**Table of volume per atom and formation energy for crystals of space group Immm that contain sulfur**

I used UPET 0.3.1 with PET-OMat-S to calculate the volume per atom and formation energy for 9 crystals of space group Immm that contain sulfur. The table gives the values I obtained. The mean atomic mass follows from the formula of each crystal and was not obtained from the calculations.

```
crystal     volume per atom (Å³)  formation energy (eV/atom)  mean atomic mass (u)
ZrTi6MoS16                  20.1                     -1.0977                  41.1
Pb3Se2S                     29.0                     -0.5565                 135.3
CdPb2S3                     25.0                     -0.5198                 103.8
SnPb2Se2S                   28.4                     -0.5090                 120.5
Cd3Se2S                     22.8                     -0.4864                  87.9
ZnPb2S3                     23.6                     -0.4744                  96.0
HgPb2S3                     25.3                     -0.3348                 118.5
CrGe2SeS2                   19.6                     -0.2284                  56.7
CrGe2Se2S                   20.7                     -0.2086                  64.5
```

There is a rough trend in the table. The crystals with a larger volume per atom usually also have a higher mean atomic mass. I noticed at least one case that does not fit. With 20.1 Å³, the volume per atom of ZrTi6MoS16 is larger than the 19.6 Å³ of CrGe2SeS2, but the mean atomic mass of ZrTi6MoS16 is lower, at 41.1 u against 56.7 u. The volume per atom ranges from 19.6 Å³ for CrGe2SeS2 to 29.0 Å³ for Pb3Se2S.